### Calculated minimum direct gap and electron affinity for films that contain sulfur

Below are the minimum direct gap and electron affinity of 14 films that contain sulfur. All values were calculated with MS2 using VASP. All calculations start from structures relaxed with PBEsol.

<table>
<tr><th>crystal</th><th>crystal structure</th><th>film</th><th>minimum direct gap (eV)</th><th>electron affinity (eV)</th></tr>
<tr><td>KCSN(010)</td><td>–</td><td>13 Å, S at the surface</td><td>4.7</td><td>1.497</td></tr>
<tr><td>K4SeC4S3N4(010)</td><td>–</td><td>13 Å, Se at the surface</td><td>4.5</td><td>1.575</td></tr>
<tr><td>Si5S2O8(001)</td><td>–</td><td>9 Å, S at the surface</td><td>3.4</td><td>3.958</td></tr>
<tr><td>Pb5SeS4(11-20)</td><td>R-3m</td><td>4.2 Å</td><td>1.9</td><td>3.036</td></tr>
<tr><td>Zr3S2O4(100)</td><td>–</td><td>8 Å, S at the surface</td><td>2.1</td><td>5.111</td></tr>
<tr><td>Cd3Se2S(10-10)</td><td>–</td><td>11 Å, S at the surface</td><td>1.6</td><td>4.404</td></tr>
<tr><td>Sn2SeS(11-20)</td><td>R-3m</td><td>8.3 Å</td><td>0.9</td><td>3.813</td></tr>
<tr><td>In2SeS(100)</td><td>Pmn2_1</td><td>8.1 Å</td><td>1.4</td><td>4.372</td></tr>
<tr><td>MgS(001)</td><td>rock salt</td><td>7.8 Å</td><td>3.9</td><td>2.438</td></tr>
<tr><td>KLiZnS2(100)</td><td>I-4m2</td><td>3.9 Å</td><td>3.0</td><td>1.886</td></tr>
<tr><td>GePbSeS(100)</td><td>Pmn2_1</td><td>8.0 Å</td><td>1.1</td><td>3.710</td></tr>
<tr><td>SiS2(110)</td><td>I-42d</td><td>13.3 Å</td><td>2.8</td><td>4.195</td></tr>
<tr><td>K4C4S3N4O(010)</td><td>–</td><td>13 Å, O at the surface</td><td>4.8</td><td>1.018</td></tr>
<tr><td>RuS2(110)</td><td>Pa-3</td><td>7.9 Å</td><td>0.4</td><td>4.506</td></tr>
</table>

Electron affinity and minimum direct gap tend to move in opposite directions here: a larger minimum direct gap mostly comes with a smaller electron affinity. One exception is Zr3S2O4(100): its minimum direct gap is larger than that of Sn2SeS(11-20) (2.1 eV against 0.9 eV), yet its electron affinity is larger (5.111 eV against 3.813 eV).